Substitution energy, density of states near the Fermi level and distance to the site's neighbours of point defects in crystals that contain hafnium

VASP 6.6.1 calculations at the PBEsol level were carried out for 14 point defects in crystals that contain hafnium, and the resulting substitution energy, density of states near the Fermi level and distance to the site's neighbours are tabulated below.

<table>
<tr><th>crystal</th><th>crystal structure</th><th>defect</th><th>substitution energy (eV)</th><th>DOS within 0.4 eV of the Fermi level (states/eV per atom)</th><th>mean distance to neighbours (Å)</th></tr>
<tr><td>Hf3CN2</td><td>P-3m1</td><td>P-doped, cell of 24 atoms</td><td>1.8</td><td>0.28</td><td>2.42</td></tr>
<tr><td>Zr3HfCN3</td><td>P3m1</td><td>B-doped, cell of 32 atoms</td><td>1.4</td><td>0.27</td><td>2.32</td></tr>
<tr><td>Hf2CN</td><td>R-3m</td><td>P-doped, cell of 28 atoms</td><td>1.5</td><td>0.23</td><td>2.43</td></tr>
<tr><td>CaHfAs2</td><td>R-3m</td><td>Sc-doped, −0.5% biaxial strain in the (0001) plane, cell of 28 atoms</td><td>-0.2</td><td>0.19</td><td>2.73</td></tr>
<tr><td>HfNi2Si2</td><td>I4/mmm</td><td>Au-doped, cell of 25 atoms</td><td>1.6</td><td>0.49</td><td>2.40</td></tr>
<tr><td>Zr3HfN4</td><td>Pm-3m</td><td>Ta-doped, cell of 32 atoms</td><td>1.8</td><td>0.30</td><td>2.28</td></tr>
<tr><td>Hf3C2N</td><td>I4/mmm</td><td>Zr-doped, cell of 30 atoms</td><td>0.1</td><td>0.20</td><td>2.30</td></tr>
<tr><td>Hf3Te2Se2S2</td><td>–</td><td>P-doped, sheet, cell of 27 atoms</td><td>0.7</td><td>0.13</td><td>2.50</td></tr>
<tr><td>HfSi2</td><td>Cmcm</td><td>Al-doped, cell of 30 atoms</td><td>0.1</td><td>0.22</td><td>2.71</td></tr>
<tr><td>HfSnTe2S2</td><td>Imma</td><td>As-doped, cell of 24 atoms</td><td>1.0</td><td>0.32</td><td>2.67</td></tr>
<tr><td>HfW2</td><td>cubic Laves</td><td>Ti-doped, cell of 24 atoms</td><td>0.7</td><td>0.45</td><td>3.14</td></tr>
<tr><td>ZrHf</td><td>WC type</td><td>Mo-doped, cell of 36 atoms</td><td>1.2</td><td>1.06</td><td>3.09</td></tr>
<tr><td>HfTiN2</td><td>Pmmn</td><td>Sn-doped, cell of 32 atoms</td><td>6.4</td><td>0.34</td><td>2.19</td></tr>
<tr><td>HfB2</td><td>P6/mmm</td><td>Cl-doped, cell of 24 atoms</td><td>8.2</td><td>0.26</td><td>2.16</td></tr>
</table>

- Where the substitution energy is higher, the distance to the site's neighbours is, as a rule, smaller.
- This tendency is not followed by Mo-doped ZrHf and Zr-doped Hf3C2N. Although Mo-doped ZrHf has the higher substitution energy (1.2 eV against 0.1 eV), its distance to the site's neighbours is larger (3.09 Å against 2.30 Å).
- Among the crystals listed, Cl-doped HfB2 has the highest substitution energy, at 8.2 eV, and Sc-doped CaHfAs2 the lowest, at -0.2 eV.

The defects are taken as neutral, and their energies refer to atoms exchanged with the pure elements.